**Mean nearest-neighbour distance, minimum direct gap and density for crystals of space group Pm**

We calculated the mean nearest-neighbour distance, minimum direct gap and density of 9 crystals of space group Pm. The method was PBEsol, and the program was VASP. The results are in the table. The mean atomic mass came from the formula alone, not from the calculations.

| crystal | mean atomic mass (u) | mean nearest-neighbour distance (Å) | minimum direct gap (eV) | density (g/cm³) |
|---|---|---|---|---|
| ZrSi3O8 | 25.29 | 1.6931 | 4.016 | 3.0 |
| MgSc2In2CdO8 | 41.73 | 2.0564 | 1.784 | 5.3 |
| MgGaInSnN4 | 47.95 | 2.0193 | 0.514 | 5.8 |
| Sc2Br3Cl3 | 54.50 | 2.5595 | 2.376 | 3.0 |
| MgCdSn2O4 | 54.77 | 2.0826 | 1.040 | 5.7 |
| YGaIn2N4 | 55.54 | 2.0661 | 0.738 | 6.2 |
| Mg6Te3Se2S | 59.89 | 2.5861 | 1.895 | 3.5 |
| Ag6AsPS8 | 63.10 | 2.2652 | 0.540 | 4.9 |
| Ga2Sb2As3P | 79.84 | 2.4562 | 0.790 | 5.2 |

Density and minimum direct gap tended to move in opposite directions. A higher density usually came with a smaller minimum direct gap. MgCdSn2O4 went against this. Its density was higher than that of Ag6AsPS8 (5.7 g/cm³ against 4.9 g/cm³). Yet its minimum direct gap was larger: 1.040 eV against 0.540 eV. The mean minimum direct gap was 0.681 eV for the 3 crystals that contain gallium. It was 1.942 eV for all other crystals. Of all the crystals, ZrSi3O8 reached the largest minimum direct gap: 4.016 eV. MgGaInSnN4 had the smallest minimum direct gap: 0.514 eV.